Let me start with what is in the table: 13 crystals that contain lead and their net spin moment per atom and density of states near the Fermi level, each value from a VASP 6.6.1 calculation with r2SCAN. Before any of these calculations, the crystal structures had been relaxed with PBEsol, which is another method.

\begin{tabular}{lrrr}
\hline
crystal & structure & net moment per atom (μB) & DOS within 0.2 eV of the Fermi level (states/eV per atom) \\
\hline
Gd2Pd2Pb & P4/mbm & 2.90 & 0.502 \\
VPb3 & Pm-3n & 0.82 & 0.613 \\
MnCo3Sn3Pb & R3 & 0.73 & 0.572 \\
TaFePb2O6 & P4/mmm & 0.48 & 0.097 \\
VGe2Pb & P4/mmm & 0.42 & 0.458 \\
TaFeSi2Pb2 & C2/m & 0.39 & 0.465 \\
ZrTi2PbO6 & I-42m & 0.20 & 0.362 \\
RuSnPb2O6 & I4/m & 0.20 & 0.355 \\
TiRuPb2O6 & I4/m & 0.20 & 0.230 \\
RuSnPb2O6 & C2/m & 0.20 & 0.332 \\
CoNi3GePb & P3m1 & 0.17 & 0.611 \\
MoPbS4 & Cmmm & 0.08 & 0.472 \\
BaMnPb2 & I4/mmm & 0.00 & 0.622 \\
\hline
\end{tabular}

If we look down the net spin moment per atom column, Gd2Pd2Pb has the largest net spin moment per atom, 2.90 μB, while BaMnPb2 has the smallest net spin moment per atom, 0.00 μB. There is no obvious connection in this table between the density of states near the Fermi level of a crystal and its net spin moment per atom.